# Crystals that contain silver and their calculated bulk modulus and elastic constant C11

For 6 crystals that contain silver we calculated the bulk modulus and elastic constant C11 with r2SCAN+D3(BJ) in GPAW 26.7.0, and the table collects the results.

| crystal | structure | bulk modulus (GPa) | C11 (GPa) |
|---|---|---|---|
| Li3Ag | Fm-3m | 28 | 30.21 |
| LiMg2Ag | Heusler | 52 | 72.32 |
| Na2Ag2TeSe | P4mm | 40 | 72.58 |
| AgCl | rock salt | 56 | 81.92 |
| Cd2AgAu | Heusler | 108 | 111.09 |
| Zn2AgAu | Heusler | 133 | 142.86 |

If you sort by bulk modulus, the elastic constant C11 tends to climb along with it. It is a tendency, not a strict rule. One pair that breaks the pattern is LiMg2Ag and Na2Ag2TeSe. The bulk modulus of LiMg2Ag is 52 GPa and that of Na2Ag2TeSe is 40 GPa, yet the elastic constant C11 of LiMg2Ag, 72.32 GPa, is lower than the 72.58 GPa of Na2Ag2TeSe. If you scan the bulk modulus column, the top value belongs to Zn2AgAu with 133 GPa and the bottom value to Li3Ag with 28 GPa.